Static permittivity and formation energy, crystals that contain gallium

The static permittivity and formation energy of 8 crystals that contain gallium were calculated with PBEsol, using Quantum ESPRESSO 7.5, and are given in the table.

```
crystal             static relative permittivity  formation energy (eV/atom)
GaN (NiAs type)                            50.33                     -0.0425
AlGa2InP4 (P-42m)                          12.58                     -0.3828
Al2GaInN4 (Cm)                             10.18                     -0.8392
AlGa2N3 (Imm2)                              9.71                     -0.9128
YAl2Ga3N6 (P-4m2)                          11.35                     -0.9608
ScAl2Ga3N6 (P-4m2)                         10.45                     -1.0434
GaAlN2 (Pmn2_1)                             9.44                     -1.0688
Al2GaBN4 (I-42m)                            9.65                     -1.0962
```

On the whole, static permittivity follows formation energy: the higher the formation energy, the higher the static permittivity, with exceptions. Al2GaInN4 and YAl2Ga3N6 go against this: Al2GaInN4 has the higher formation energy (-0.8392 eV/atom against -0.9608 eV/atom) but the lower static permittivity (10.18 against 11.35).

AlGa2N3 and ScAl2Ga3N6 give another counterexample. The formation energy of AlGa2N3, -0.9128 eV/atom, is higher than the -1.0434 eV/atom of ScAl2Ga3N6, while the static permittivity of AlGa2N3, 9.71, is lower than the 10.45 of ScAl2Ga3N6. The static permittivity of GaN, 50.33, is the highest in the table. That of GaAlN2, 9.44, is the lowest.